# Calculated elastic constant C44 and volume per atom of crystals with the spinel structure

For 6 crystals with the spinel structure, the elastic constant C44 and volume per atom were calculated with PBEsol, using the unnamed plane-wave code. The results are gathered in the table below.

| crystal | C44 (GPa) | volume per atom (Å³) |
|---|---|---|
| MgCr2O4 | 96.3 | 10.3 |
| In2CuO4 | 52.8 | 12.6 |
| Cr2CdO4 | 74.1 | 11.3 |
| Cr2CdTe4 | 23.9 | 27.0 |
| Cr2CdS4 | 41.6 | 18.7 |
| Cr2CdSe4 | 33.4 | 21.7 |

Of all the crystals listed, Cr2CdTe4 has the largest volume per atom, at 27.0 Å³. The smallest volume per atom belongs to MgCr2O4, at 10.3 Å³. Whichever crystal comes first by volume per atom comes last by elastic constant C44, and the whole order is reversed in the same way. If we take the 3 crystals that contain oxygen, their mean volume per atom is 11.4 Å³. For the remaining crystals it is 22.5 Å³.